The table lists the mean nearest-neighbour distance, density and formation energy of 9 crystals that contain selenium, calculated with PBE in Quantum ESPRESSO 7.5. Only the mean atomic mass is not a calculated value. It is derived from the formula.

| crystal | structure | mean nearest-neighbour distance (Å) | density (g/cm³) | formation energy (eV/atom) | mean atomic mass (u) |
|---|---|---|---|---|---|
| Ga4TeSeS2 | Pm | 2.409 | 4.2 | -0.47 | 69 |
| Zr2MnCoSe2 | R3m | 2.510 | 7.5 | -0.51 | 76 |
| Zn2TeSe | P-4m2 | 2.553 | 5.3 | -0.58 | 84 |
| Y2MgSe4 | P-6m2 | 2.656 | 3.8 | -1.48 | 74 |
| InAuTeSe | P3m1 | 2.674 | 6.8 | -0.20 | 130 |
| Cd6Te3Se2S | Cm | 2.699 | 5.3 | -0.51 | 104 |
| Y4P2Se3 | P-43m | 2.756 | 3.7 | -1.22 | 73 |
| Cd2Pb3Se2S3 | R3m | 2.907 | 7.2 | -0.52 | 110 |
| ZnSnTeSe | P4/mmm | 2.922 | 6.2 | -0.28 | 98 |

Across the table the density ranges from 3.7 g/cm³ for Y4P2Se3 to 7.5 g/cm³ for Zr2MnCoSe2. Sorting by density roughly sorts by mean atomic mass too: a higher density mostly goes with a higher mean atomic mass. Compare Zr2MnCoSe2 and Cd6Te3Se2S: the density of Zr2MnCoSe2 is higher (7.5 g/cm³ against 5.3 g/cm³), while its mean atomic mass of 76 u is lower than the 104 u of Cd6Te3Se2S. Although the atoms of Cd6Te3Se2S are heavier on average than those of Zr2MnCoSe2, they take up more room: 32.335 Å³ against 16.818 Å³ per atom. Density is mean atomic mass over volume per atom, so the larger volume makes Cd6Te3Se2S the less dense crystal.